**Table of band gap, electron affinity and ionisation energy for films with (110) faces that contain silicon**

We calculated the band gap, electron affinity and ionisation energy of 6 films with (110) faces that contain silicon with r2SCAN, using VASP. The table collects the results. All structures were first relaxed with PBEsol. The calculations here then started from them.

| crystal | crystal structure | film | band gap (eV) | electron affinity (eV) | ionisation energy (eV) |
|---|---|---|---|---|---|
| HfSiO4(110) | I4_1/amd | 9.3 Å | 5.1 | 3.18 | 8.263 |
| SiO2(110) | – | 12 Å, O at the surface | 4.7 | 3.69 | 8.351 |
| SiGeO4(110) | I4_1md | 4.3 Å | 3.7 | 5.41 | 9.094 |
| ZrSiO4(110) | F-43m | 11.7 Å | 1.6 | 4.09 | 5.656 |
| MgSiAs2(110) | I-42d | 4.2 Å | 1.4 | 4.23 | 5.585 |
| Si(110) | Ia-3 | 9.3 Å, H-capped | 0.6 | 4.04 | 4.627 |

The band gap ranges from 0.6 eV for Si(110) up to 5.1 eV for HfSiO4(110). Crystals with a larger band gap mostly have a higher ionisation energy too. Compare HfSiO4(110) and SiGeO4(110). The band gap of HfSiO4(110) is larger, 5.1 eV against 3.7 eV, but its ionisation energy is lower: 8.263 eV against 9.094 eV.